Table of band gap and mean nearest-neighbour distance for films that contain silicon

Values of band gap and mean nearest-neighbour distance are given for 11 films that contain silicon. They were obtained from PBEsol calculations run in SIESTA 5.4.2.

| crystal | crystal structure | film | band gap (eV) | mean nearest-neighbour distance (Å) |
|---|---|---|---|---|
| Ti2ZnSi(110) | Pmmm | 4.5 Å | 0.00 | 2.63 |
| ZrTiSi2(100) | Pmn2_1 | 7.4 Å | 0.00 | 2.50 |
| TiVSi4(010) | Amm2 | 3.5 Å | 0.00 | 2.48 |
| CaNi2Si2(100) | I4/mmm | 3.9 Å | 0.00 | 2.36 |
| SiC(10-10) | NiAs type | 12.4 Å | 0.00 | 2.01 |
| SnSiO4(010) | – | 9 Å, O at the surface | 1.77 | 1.80 |
| SiSe2O6(010) | P2_1/c | 6.5 Å | 2.30 | 1.80 |
| Si3N4(0001) | P6_3/m | 7.3 Å | 1.74 | 1.69 |
| Si4SeO7(110) | – | 12 Å, Se at the surface | 2.57 | 1.67 |
| Si4SO7(110) | – | 12 Å, S at the surface | 3.12 | 1.66 |
| SiO2(110) | – | 12 Å, O at the surface | 3.88 | 1.62 |

Crystals that contain oxygen (5 in the table) average 2.73 eV in band gap, against 0.29 eV for the others. A larger band gap mostly goes with a smaller mean nearest-neighbour distance in these crystals. Counter to this, SiSe2O6(010) combines a larger band gap than Si3N4(0001) (2.30 eV against 1.74 eV) with a larger mean nearest-neighbour distance (1.80 Å against 1.69 Å).